# Crystals of space group R3m compared by minimum optical phonon frequency, density, elastic constant C44 and maximum zone-centre phonon frequency without LO shift

This table contains calculated values of minimum optical phonon frequency, density, elastic constant C44 and maximum zone-centre phonon frequency without LO shift for 10 crystals of space group R3m. All calculations were done in MACE using MACE-MPA-0.

| crystal | min. optical phonon at Γ (cm⁻¹) | density (g/cm³) | C44 (GPa) | max. phonon at Γ, no LO shift (cm⁻¹) |
|---|---|---|---|---|
| CdSnAsP | 52.4 | 5.0 | 11.3 | 306.75 |
| ZnSiN2 | 153.7 | 4.6 | 68.5 | 966.51 |
| Mg3AlGaO6 | 77.9 | 3.6 | 52.4 | 647.88 |
| ZnCuTeS | 52.2 | 5.2 | 14.1 | 266.37 |
| Al3CoCu3 | 57.7 | 6.1 | 43.1 | 289.88 |
| TiNbSiC | 165.8 | 5.5 | 64.2 | 546.14 |
| Al4InSb4As | 30.3 | 4.4 | 19.9 | 312.10 |
| Sc2Hf3PC4 | 67.3 | 8.5 | 124.1 | 624.14 |
| ZnAlPSe | 77.0 | 3.8 | 28.1 | 411.02 |
| Zr2Fe2AsI | 95.5 | 8.0 | 63.7 | 245.87 |

With 124.1 GPa, Sc2Hf3PC4 has the highest elastic constant C44 in the table, while CdSnAsP has the lowest, 11.3 GPa. There is a tendency for the minimum optical phonon frequency to be higher in crystals whose elastic constant C44 is higher. This does not hold for Sc2Hf3PC4 and Zr2Fe2AsI: Sc2Hf3PC4 has the higher elastic constant C44 of the two, 124.1 GPa compared with 63.7 GPa, while its minimum optical phonon frequency of 67.3 cm⁻¹ is lower than the 95.5 cm⁻¹ of Zr2Fe2AsI. TiNbSiC and Zr2Fe2AsI have nearly the same elastic constant C44 (64.2 GPa and 63.7 GPa) but clearly different minimum optical phonon frequencies (165.8 cm⁻¹ and 95.5 cm⁻¹).

Not all of these crystals are necessarily possible to make, and this is not shown by calculations of this kind. Some exist only on paper.